### Densities of states near the Fermi level across a set of crystals of space group P6_3/mmc

Using RPBE in PySCF, densities of states near the Fermi level were calculated for 12 crystals of space group P6_3/mmc, and the table gives the results. The crystal structures were relaxed beforehand with another method, PBEsol. The mean atomic mass is not a result of the calculations but follows directly from the formula.

<table>
<tr><th>crystal</th><th>mean atomic mass (u)</th><th>DOS within 0.2 eV of the Fermi level (states/eV per atom)</th></tr>
<tr><td>TiC</td><td>29.94</td><td>0.13</td></tr>
<tr><td>Nb3C2</td><td>60.55</td><td>0.65</td></tr>
<tr><td>Ag</td><td>107.87</td><td>0.27</td></tr>
<tr><td>Cu</td><td>63.55</td><td>0.31</td></tr>
<tr><td>AuSiB</td><td>78.62</td><td>0.15</td></tr>
<tr><td>CuSiB</td><td>34.15</td><td>0.16</td></tr>
<tr><td>AgSiB</td><td>48.92</td><td>0.15</td></tr>
<tr><td>YAl3</td><td>42.46</td><td>0.33</td></tr>
<tr><td>Ag3Au</td><td>130.15</td><td>0.29</td></tr>
<tr><td>HfC</td><td>95.25</td><td>0.08</td></tr>
<tr><td>LuAl3</td><td>63.98</td><td>0.41</td></tr>
<tr><td>CuAgN</td><td>61.81</td><td>0.61</td></tr>
</table>

Comparing the density of states near the Fermi level with the mean atomic mass row by row gives no clear pattern. Of the crystals in the table, Nb3C2 has the highest density of states near the Fermi level, 0.65 states/eV per atom, and HfC the lowest density of states near the Fermi level, 0.08 states/eV per atom. A mean density of states near the Fermi level of 0.15 states/eV per atom belongs to the 3 crystals that contain boron. For the remaining crystals it is 0.34 states/eV per atom.